Calculations with PBEsol in the unnamed plane-wave code gave substitution energy, distance to the site's neighbours and density of states near the Fermi level for 9 chlorine-doped crystals. The results are listed below.

| crystal | crystal structure | defect | substitution energy (eV) | mean distance to neighbours (Å) | DOS within 0.4 eV of the Fermi level (states/eV per atom) |
|---|---|---|---|---|---|
| Th3YP8 | Pm | Cl-doped, cell of 24 atoms | −2.04 | 3.021 | 0.18 |
| Cu2GeS3 | Imm2 | Cl-doped, cell of 30 atoms | 0.44 | 2.502 | 0.20 |
| BaSrTa2O6 | P4/mmm | Cl-doped, cell of 40 atoms | 4.99 | 2.329 | 0.25 |
| ZrTa4C5 | R-3m | Cl-doped, cell of 40 atoms | 2.08 | 2.487 | 0.30 |
| HfTi2N3 | P-3m1 | Cl-doped, cell of 24 atoms | 3.37 | 2.406 | 0.40 |
| Bi2Se | P-3m1 | Cl-doped, cell of 36 atoms | −1.02 | 3.211 | 0.45 |
| W2C | Pbcn | Cl-doped, cell of 24 atoms | 5.17 | 2.347 | 0.49 |
| RuO3 | P6_322 | Cl-doped, cell of 24 atoms | 0.92 | 2.298 | 0.49 |
| Ti5Se4 | I4/m | Cl-doped, cell of 27 atoms | 0.64 | 2.545 | 0.70 |

Cl-doped W2C has the highest substitution energy in the table, 5.17 eV. The lowest substitution energy belongs to Cl-doped Th3YP8, with −2.04 eV. Crystals with a higher substitution energy mostly have a smaller distance to the site's neighbours. Cl-doped HfTi2N3 does not follow this. Its substitution energy is higher than that of Cl-doped RuO3, 3.37 eV against 0.92 eV. Yet its distance to the site's neighbours is larger: 2.406 Å against 2.298 Å.

We consider neutral defects only. The reference for exchanged atoms is the pure elements.